# Crystals of space group Amm2: formation energy, density, density of states near the Fermi level and mean nearest-neighbour distance

This table covers 8 crystals of space group Amm2. For each crystal it gives formation energy, density, density of states near the Fermi level and mean nearest-neighbour distance. The values come from PBEsol calculations run in the unnamed plane-wave code.

```
crystal    formation energy (eV/atom)  density (g/cm³)  DOS within 0.2 eV of the Fermi level (states/eV per atom)  mean nearest-neighbour distance (Å)
V6BC3                         -0.5596            6.441                                                       0.51                               2.0722
Ta2NbCN2                      -1.0077           11.962                                                       0.23                               2.0901
ZrTi3N2                       -1.4104            5.616                                                       0.50                               2.0945
Ta2V3CN4                      -1.0588           10.258                                                       0.40                               2.1120
Zr3HfCN3                      -1.7111            8.805                                                       0.26                               2.2684
Pd5PtSi3                      -0.7678           10.707                                                       0.20                               2.4443
TiVSi4                        -0.5239            4.396                                                       0.51                               2.4670
Al3CoRhRu                     -0.7985            7.575                                                       0.28                               2.5042
```

No clear tendency links the formation energy to the mean nearest-neighbour distance in these data. The mean nearest-neighbour distance ranges from 2.0722 Å for V6BC3 to 2.5042 Å for Al3CoRhRu.